## Results for films with (001) faces: electron affinity, ionisation energy and band gap

The following table holds results for 6 films with (001) faces, namely their electron affinity, ionisation energy and band gap. These were computed with PBEsol in ABINIT 10.8.3. Before these calculations, the structures had been relaxed with a different method, PBE.

```
crystal       crystal structure                     film  electron affinity (eV)  ionisation energy (eV)  band gap (eV)
SiO2(001)                     –   8 Å, Si at the surface                   4.491                     6.9            2.4
KI(001)               rock salt                   18.0 Å                   1.948                     5.8            3.8
MgTe(001)                     –  12 Å, Te at the surface                   4.367                     5.1            0.7
Mg2TeSe(001)                  –  12 Å, Se at the surface                   3.862                     4.9            1.0
SrO(001)              rock salt                   10.4 Å                   1.143                     3.6            2.5
HfSi2O6(001)                  –   8 Å, Hf at the surface                   1.549                     2.6            1.0
```

The ionisation energy mostly follows the electron affinity, so that a larger electron affinity tends to come with a higher ionisation energy. This does not hold for MgTe(001) and KI(001). Although MgTe(001) has the larger electron affinity of the two (4.367 eV against 1.948 eV), its ionisation energy is lower, at 5.1 eV against 5.8 eV. At 4.491 eV, the electron affinity of SiO2(001) is the largest in this set, while SrO(001) has the smallest electron affinity, 1.143 eV.